Calculated elastic constant C33, longitudinal speed of sound and density for crystals of four elements

Calculated data: elastic constant C33, longitudinal speed of sound and density of 15 crystals of four elements. Method: Stillinger-Weber. Program: LAMMPS 22 Jul 2025. The mean atomic mass is given for reference. It follows directly from the formula.

```
crystal     structure  C33 (GPa)  longitudinal speed of sound (km/s)  density (g/cm³)  mean atomic mass (u)
Zn4CdSe4S         R3m        116                               4.557            5.185                 72.19
ZnCd5Se3S3       P3m1        116                               4.577            5.273                 80.04
ZnCd2HgS4       P-4m2        103                               4.522            5.462                 77.38
Cd5HgSeS5        P3m1        116                               4.472            5.471                 83.49
Zn2Cd5Se6S        R3m        100                               4.264            5.522                 85.62
Cd5HgSe2S4       P3m1        112                               4.326            5.623                 87.40
Cd8Te3Se4S       P3m1         92                               3.834            5.727                101.88
Cd8Te4Se3S       P3m1         88                               3.753            5.744                104.92
Cd5HgSe3S3       P3m1        109                               4.194            5.766                 91.31
ZnCd4Te4Se      I-4m2         69                               3.595            5.823                110.44
Cd5HgSe4S2       P3m1        104                               4.069            5.905                 95.22
Cd5Hg3SeS7       P3m1        113                               4.201            6.021                 91.70
Zn2Hg2SeS3        R3m        126                               4.275            6.346                 88.39
ZnCd2HgTe4       P3m1         71                               3.312            6.422                125.15
Cd2HgTe2S        P3m1         84                               3.442            6.433                118.78
```

Elastic constant C33 ranges from 69 GPa for ZnCd4Te4Se to 126 GPa for Zn2Hg2SeS3. The elastic constant C33 follows the longitudinal speed of sound in most cases. A higher longitudinal speed of sound tends to mean a higher elastic constant C33. Compare ZnCd2HgS4 with Cd5Hg3SeS7. ZnCd2HgS4 has the higher longitudinal speed of sound (4.522 km/s against 4.201 km/s), but its elastic constant C33 is lower (103 GPa against 113 GPa). Zn4CdSe4S and Zn2Hg2SeS3 also break the trend. Zn4CdSe4S has the higher longitudinal speed of sound (4.557 km/s against 4.275 km/s), but its elastic constant C33 of 116 GPa is lower than the 126 GPa of Zn2Hg2SeS3. The 5 crystals that contain tellurium have a mean elastic constant C33 of 81 GPa. The others have a mean elastic constant C33 of 112 GPa.